# Density of states near the Fermi level and work function across a set of films that contain titanium

We calculated the density of states near the Fermi level and work function of 10 films that contain titanium with BLYP, running the calculations in SIESTA 5.4.2. The table gathers the results. The geometry of each crystal comes from an earlier relaxation with PBEsol, a separate method.

```
crystal         crystal structure    film  DOS within 0.2 eV of the Fermi level (states/eV per atom)  work function (eV)
HfTi2CN2(010)                Imm2   4.3 Å                                                       0.45               2.245
ZrTiN2(110)                P4/mmm   4.4 Å                                                       0.53               1.660
HfTi2N3(10-10)              P-3m1  10.6 Å                                                       0.45               3.344
TiSi(001)                    Pnma  12.4 Å                                                       0.79               3.424
TiFeSb(110)          half-Heusler   8.3 Å                                                       0.75               3.447
TiVO4(010)                   Cmmm   9.8 Å                                                       0.33               4.941
HfTiSi4(010)                 Amm2   3.6 Å                                                       0.97               3.821
TiNbO4(100)                 I-4m2   3.9 Å                                                       0.39               3.597
Ti2O3(10-11)                 R-3c   8.3 Å                                                       0.42               3.022
ZrTi4N5(100)                 C2/m  17.5 Å                                                       0.40               3.248
```

Start by finding the ends of the range. TiVO4(010) has the largest work function in the table, 4.941 eV, and ZrTiN2(110) has the smallest work function, 1.660 eV. For work function and density of states near the Fermi level, this table shows no clear relation. Group the crystals by whether they contain nitrogen. The 4 that do have a mean work function of 2.624 eV, the others one of 3.709 eV.